## Results for films with (11-20) faces: electron affinity and ionisation energy

For this table we calculated the electron affinity and ionisation energy of 16 films with (11-20) faces, using PBEsol as implemented in GPAW. Before these calculations, the crystal structures had been relaxed with PBE.

```
crystal            crystal structure                    film  electron affinity (eV)  ionisation energy (eV)
GaInTe2(11-20)                  R-3m                   8.6 Å                    4.91                   5.014
MnCdS2(11-20)                    R3m                   8.2 Å                    4.35                   4.850
Cd2SeS(11-20)                   R-3m                   4.0 Å                    4.33                   5.404
MgCd2Te2Se(11-20)               P3m1                   9.1 Å                    4.13                   5.643
Al8SiSnC4(11-20)                   –  7 Å, Sn at the surface                    4.08                   4.137
ZnCdTe2(11-20)                   R3m                   9.0 Å                    3.87                   5.339
Be2Cd2TeS3(11-20)               P3m1                   9.8 Å                    3.78                   5.140
SiGeSn2(11-20)                   R3m         8.7 Å, H-capped                    3.75                   4.549
MgCdSe2(11-20)                  P3m1                   4.3 Å                    3.67                   6.225
AlGaIn2P4(11-20)                P3m1                   4.0 Å                    3.63                   5.651
Si3Ge(11-20)                    P3m1        15.6 Å, H-capped                    3.38                   4.309
BeTe(11-20)                 wurtzite                  14.0 Å                    3.26                   5.318
ScGaN2(11-20)                   P3m1                   5.1 Å                    2.97                   4.459
ScInN2(11-20)                      –  7 Å, Sc at the surface                    2.50                   3.811
NaBiF4(11-20)                   R-3m                   8.2 Å                    2.40                   6.659
CaBe2CS(11-20)                  P3m1                   3.4 Å                    1.73                   2.909
```

The highest ionisation energy in this set belongs to NaBiF4(11-20) (6.659 eV). The lowest belongs to CaBe2CS(11-20) (2.909 eV). In this table, ionisation energy and electron affinity do not appear to be related in any clear way. Of the crystals in the table, 3 contain selenium. Their mean ionisation energy is 5.757 eV, while the rest average 4.780 eV.